Table of formation energy and volume per atom for crystals that contain antimony

For 13 crystals that contain antimony, formation energy and volume per atom were calculated with PBEsol in the unnamed plane-wave code and are given in the table.

\begin{tabular}{lrrr}
\hline
crystal & structure & formation energy (eV/atom) & volume per atom (Å³) \\
\hline
CoSb6Te2 & P-62m & 0.132 & 25.61 \\
SnSb & Pmna & 0.034 & 27.58 \\
In8Ag6BiSb & Cm & 0.018 & 22.92 \\
AuSn2Sb2 & Aea2 & -0.021 & 25.39 \\
In2Ag9Sb & P2/m & -0.033 & 18.04 \\
AlGaInSb3 & P6\_3mc & -0.072 & 30.76 \\
FeSb2 & Pnnm & -0.092 & 19.29 \\
In6Sb3As2P & P3m1 & -0.102 & 30.84 \\
Al2In4Sb2PN3 & Pm & -0.187 & 20.34 \\
Ta5Sb4 & I4/m & -0.205 & 20.48 \\
Al2SbP & P-4m2 & -0.282 & 24.48 \\
LaYCu2Sb4 & P4mm & -0.710 & 22.96 \\
ThSb & rock salt & -0.904 & 31.17 \\
\hline
\end{tabular}

The formation energy and the volume per atom did not follow each other in any clear way here. The volume per atom ranged from 18.04 Å³ for In2Ag9Sb to 31.17 Å³ for ThSb.